Calculated maximum atomic spin moment, density of states near the Fermi level and distance to the site's neighbours of point defects in crystals that contain nickel

The table below lists the maximum atomic spin moment, density of states near the Fermi level and distance to the site's neighbours of 9 point defects in crystals that contain nickel. All values were calculated with LDA using VASP.

```
crystal     crystal structure                                             defect  max. spin moment of an atom (μB)  DOS within 0.4 eV of the Fermi level (states/eV per atom)  mean distance to neighbours (Å)
In2CoNi                P4/mmm                                           12.5% Al                               0.5                                                        0.6                             2.77
Ni                        fcc                                           6.25% Zn                               0.5                                                        1.5                             2.45
Fe2CoNiB4                  Pm                                             25% Al                               0.6                                                        0.7                             2.34
NiPd                     R-3m                                           12.5% Al                               0.7                                                        1.3                             2.60
Co3Ni3Pt2               P-4m2  8.33% Cu, +0.8% biaxial strain in the (001) plane                               1.6                                                        1.3                             2.55
MnNiP                   P-62m                         Sb-doped, cell of 27 atoms                               2.1                                                        0.8                             2.43
NiPt                     R-3m                         Fe-doped, cell of 32 atoms                               2.6                                                        1.4                             2.56
Al4NiIr2Ru               R-3m                                             25% Fe                               2.8                                                        0.6                             2.55
HfMnCoNi                F-43m                                             25% Fe                               2.9                                                        0.9                             2.55
```

If we compare the maximum atomic spin moment with the distance to the site's neighbours, no clear pattern appears in this set of crystals.